# Crystals that contain antimony: Poisson's ratio, transverse speed of sound and Young's modulus

The Poisson's ratio, transverse speed of sound and Young's modulus of 9 crystals that contain antimony were calculated with MACE-MPA-0 in MACE and are gathered in the table that follows.

| crystal | structure | Poisson's ratio | transverse speed of sound (km/s) | Young's modulus (GPa) |
|---|---|---|---|---|
| AuPdBi4Sb4 | C222 | 0.427 | 0.956 | 25 |
| Mg3Sb2P4 | P-43m | 0.371 | 2.073 | 38 |
| In2SbP | P-4m2 | 0.328 | 1.935 | 51 |
| La3Rh3Sn2Sb | Amm2 | 0.327 | 2.040 | 95 |
| AlCo2Sb | Pmn2_1 | 0.325 | 2.616 | 141 |
| GaIn2Sb3 | Imm2 | 0.299 | 1.933 | 53 |
| AuSbTe2 | R3m | 0.271 | 1.234 | 32 |
| MnReSb8 | P1 | 0.260 | 1.911 | 69 |
| HoScSb2 | R-3m | 0.243 | 2.393 | 98 |

Sorting the table by transverse speed of sound shows the Young's modulus changing in the same direction in most cases, if not in all. Compare Mg3Sb2P4 with MnReSb8. The former has the higher transverse speed of sound, 2.073 km/s against 1.911 km/s, but its Young's modulus is lower, 38 GPa against 69 GPa. Although Mg3Sb2P4 and La3Rh3Sn2Sb are almost equal in transverse speed of sound (2.073 km/s and 2.040 km/s), they differ markedly in Young's modulus (38 GPa and 95 GPa).